# Calculated electron affinity, minimum direct gap and surface energy of films that contain gallium

Calculations with PBE in Quantum ESPRESSO 7.5 gave the electron affinity, minimum direct gap and surface energy of 15 films that contain gallium. The table shows the results.

| crystal | crystal structure | film | electron affinity (eV) | minimum direct gap (eV) | surface energy (J/m²) |
|---|---|---|---|---|---|
| GaInBi2(11-20) | P3m1 | 9.4 Å | 3.9 | 0.43 | 0.2 |
| Ga2AsN(11-20) | R3m | 7.3 Å | 4.4 | 0.57 | 0.2 |
| AlGa5P6(010) | Cm | 5.8 Å | 5.0 | 0.62 | 0.8 |
| Ga3SbAsP(100) | Imm2 | 8.2 Å | 4.0 | 0.64 | 0.5 |
| GaIn2Sb3(100) | I-4m2 | 4.6 Å | 4.0 | 0.75 | 0.3 |
| AlGaAsN(11-20) | R3m | 7.1 Å | 4.1 | 0.79 | 0.1 |
| GaIn2As2P(100) | Imm2 | 6.3 Å | 4.5 | 0.96 | 0.5 |
| Al3GaSb2P2(11-20) | R3m | 8.3 Å | 4.1 | 1.25 | 0.5 |
| Ga2In3P5(100) | I-4m2 | 8.2 Å | 3.9 | 1.29 | 0.6 |
| GaN(110) | zinc blende | 11.3 Å | 4.3 | 1.47 | 1.7 |
| BaLaGaO4(100) | I4mm | 6.0 Å | 2.7 | 1.50 | 0.9 |
| Ga4As3P(010) | Cm | 4.0 Å | 3.7 | 1.81 | 0.5 |
| Al2Ga2InAs5(11-20) | R3m | 4.1 Å | 3.6 | 1.84 | 0.5 |
| ScAlGaN3(010) | Imm2 | 8.8 Å | 2.6 | 1.93 | 0.9 |
| LaGaO3(11-20) | R-3c | 5.6 Å | 2.9 | 2.91 | 0.8 |

In most cases, a larger minimum direct gap comes with a smaller electron affinity. An exception is GaIn2As2P(100). Its minimum direct gap of 0.96 eV is larger than the 0.43 eV of GaInBi2(11-20). Its electron affinity of 4.5 eV is larger than the 3.9 eV of GaInBi2(11-20). In this table, the minimum direct gap of LaGaO3(11-20) is the largest, at 2.91 eV. That of GaInBi2(11-20) is the smallest, at 0.43 eV.